## Calculated surface energy and mean nearest-neighbour distance of films with (100) faces

The table lists the surface energy and mean nearest-neighbour distance of 12 films with (100) faces, calculated with PET-MAD-S 1.6+D3(BJ) in UPET.

| crystal | crystal structure | film | surface energy (J/m²) | mean nearest-neighbour distance (Å) |
|---|---|---|---|---|
| ZnCd2S3(100) | I-4m2 | 4.1 Å | 0.519 | 2.354 |
| AlGaInSb3(100) | Imm2 | 11.1 Å | 0.672 | 2.677 |
| Ga3As2P(100) | Pmn2_1 | 4.0 Å | 0.732 | 2.354 |
| GaIn2As3(100) | Imm2 | 6.4 Å | 0.756 | 2.510 |
| AlGa2P3(100) | I-4m2 | 3.9 Å | 0.888 | 2.286 |
| LiBeAs(100) | P4/nmm | 9.4 Å | 0.939 | 2.350 |
| Al5As3P2(100) | I-4m2 | 5.9 Å | 1.091 | 2.381 |
| ScVSi2(100) | Pmn2_1 | 5.4 Å | 2.070 | 2.468 |
| Al4N3F3(100) | C2 | 16.2 Å | 2.165 | 1.839 |
| YScN2(100) | P4/nmm | 8.4 Å | 2.836 | 2.192 |
| AlIn2BN4(100) | I-4 | 11.4 Å | 2.840 | 1.713 |
| Y2Sc2InN5(100) | C2/m | 19.1 Å | 3.519 | 2.197 |

Among these crystals, the mean nearest-neighbour distance is largest for AlGaInSb3(100) and smallest for AlIn2BN4(100), at 2.677 Å and 1.713 Å respectively. The mean nearest-neighbour distance and the surface energy broadly move in opposite directions: where the mean nearest-neighbour distance is larger, the surface energy is mostly lower. The trend does not hold everywhere. Compared with ZnCd2S3(100), GaIn2As3(100) has a larger mean nearest-neighbour distance (2.510 Å against 2.354 Å), but its surface energy is higher (0.756 J/m² against 0.519 J/m²).